Here are 18 crystals of space group R3 that contain oxygen with their band gaps. The values were calculated with SCAN, using VASP 6.6.1. Before these calculations, the structures were relaxed with PBEsol, which is a different method from the one used for the values here. The mean atomic mass column did not need any calculation, since it comes straight from the chemical formula.

| crystal | band gap (eV) | mean atomic mass (u) |
|---|---|---|
| TiFe2BiO6 | 0.0 | 46.5 |
| Ti2RuBiO6 | 0.0 | 50.2 |
| TiCuSn2O6 | 0.0 | 44.5 |
| Ti2AlGaO6 | 0.0 | 28.8 |
| Al2RuBiO6 | 0.0 | 46.0 |
| ScTiAl2O6 | 0.0 | 24.3 |
| Ga3FeO6 | 1.6 | 36.1 |
| ZnCdSn2O6 | 1.8 | 51.1 |
| SiGeSn2O6 | 2.2 | 43.4 |
| ZnCdGe2O6 | 2.5 | 41.9 |
| Ga3InO6 | 2.8 | 42.0 |
| Na2TaNbO6 | 3.0 | 41.6 |
| ZnCdSi2O6 | 3.6 | 33.0 |
| ScAlGaInO6 | 3.7 | 35.2 |
| YAl2InO6 | 4.1 | 35.4 |
| Al3InO6 | 4.4 | 29.2 |
| Lu2ScAlO6 | 5.0 | 51.8 |
| Mg2SiGeO6 | 5.3 | 24.5 |

Take ZnCdSi2O6 3.6 eV, ZnCdGe2O6 2.5 eV, ZnCdSn2O6 1.8 eV. Only one element is replaced each time, by the next one down the same group, and the band gap goes down at each step. Knowing the mean atomic mass of a crystal here tells you little about its band gap.

Ti2AlGaO6 and Al3InO6 have nearly the same mean atomic mass (28.8 u and 29.2 u), but their band gap differs clearly: 0.0 eV against 4.4 eV. Averaged over the 5 crystals that contain titanium, the band gap is 0.0 eV. For the remaining crystals the mean is 3.1 eV.